Surface energy, work function and mean nearest-neighbour distance of films with (001) faces that contain antimony

11 films with (001) faces that contain antimony with their surface energy, work function and mean nearest-neighbour distance, calculated with PBEsol in VASP.

```
crystal          crystal structure    film  surface energy (J/m²)  work function (eV)  mean nearest-neighbour distance (Å)
ZnSnSb2(001)                 P-4m2  14.1 Å                  0.217               4.595                               2.8696
BiSb(001)                     P2/c   9.6 Å                  0.329               4.321                               2.9248
Ni3Sb4(001)                   C2/m  10.4 Å                  0.408               4.514                               2.5375
PdSbSe(001)                  P2_13   9.5 Å                  0.572               4.748                               2.5613
Ni2PdSb4(001)                 C2/m  15.9 Å                  0.634               4.583                               2.5725
Ti3Sn2Sb2(001)                C2/m   5.4 Å                  0.724               4.425                               2.7407
CoSbS(001)                    Pbca  11.5 Å                  0.877               4.638                               2.2462
Co2SbAsSe2(001)               P2_1   5.8 Å                  0.877               4.534                               2.3005
CoSb2(001)                  P2_1/c  11.5 Å                  0.994               4.497                               2.4572
OsSbSe(001)                 P2_1/c   5.9 Å                  1.195               4.654                               2.4454
RuSbS(001)                  P2_1/c   8.6 Å                  1.282               4.662                               2.3559
```

Mostly, a crystal with a larger mean nearest-neighbour distance has a lower surface energy. For Ti3Sn2Sb2(001) the mean nearest-neighbour distance is larger than for Ni3Sb4(001) (2.7407 Å, 2.5375 Å), but the surface energy is higher (0.724 J/m², 0.408 J/m²). The tendency also fails for OsSbSe(001) and CoSbS(001): with a larger mean nearest-neighbour distance than CoSbS(001) (2.4454 Å against 2.2462 Å), OsSbSe(001) still has a higher surface energy (1.195 J/m² against 0.877 J/m²).